# Calculated mean nearest-neighbour distance, formation energy and density of states near the Fermi level of crystals that contain molybdenum

The mean nearest-neighbour distance, formation energy and density of states near the Fermi level of 14 crystals that contain molybdenum are given below. These values come from calculations with PBE+D3(BJ) in the unnamed code.

| crystal | mean nearest-neighbour distance (Å) | formation energy (eV/atom) | DOS within 0.2 eV of the Fermi level (states/eV per atom) |
|---|---|---|---|
| NbMoS4 (P-6m2) | 2.433 | -1.0795 | 0.43 |
| ReMoTe2S2 (P-6m2) | 2.552 | -0.2938 | 0.35 |
| ReMoSe4 (P-6m2) | 2.525 | -0.3843 | 0.55 |
| TaMoBr2N2 (P-6m2) | 2.371 | -0.0853 | 0.78 |
| NbMoTe2Se2 (P-6m2) | 2.667 | -0.4937 | 0.81 |
| PtMoSe4 (P-6m2) | 2.545 | -0.2583 | 0.53 |
| TaMoTeS3 (P3m1) | 2.488 | -0.8953 | 0.43 |
| TaMoN2Cl2 (P-6m2) | 2.300 | -0.1974 | 0.70 |
| MoN (WC type) | 2.171 | -0.4127 | 0.54 |
| PtMoS4 (P2/m) | 2.404 | -0.4359 | 0.55 |
| TaMoI2N2 (P-6m2) | 2.460 | 0.0739 | 0.69 |
| MoSnTe2Se2 (P-6m2) | 2.898 | -0.2790 | 0.31 |
| TaMoTe2S2 (P-6m2) | 2.596 | -0.7199 | 0.59 |
| MoPBr (R3m) | 2.486 | -0.3155 | 0.18 |

Of all the crystals, MoSnTe2Se2 has the largest mean nearest-neighbour distance, with 2.898 Å. At the other end stands MoN, with 2.171 Å. Does the density of states near the Fermi level follow the mean nearest-neighbour distance? For these crystals, no clear pattern emerges.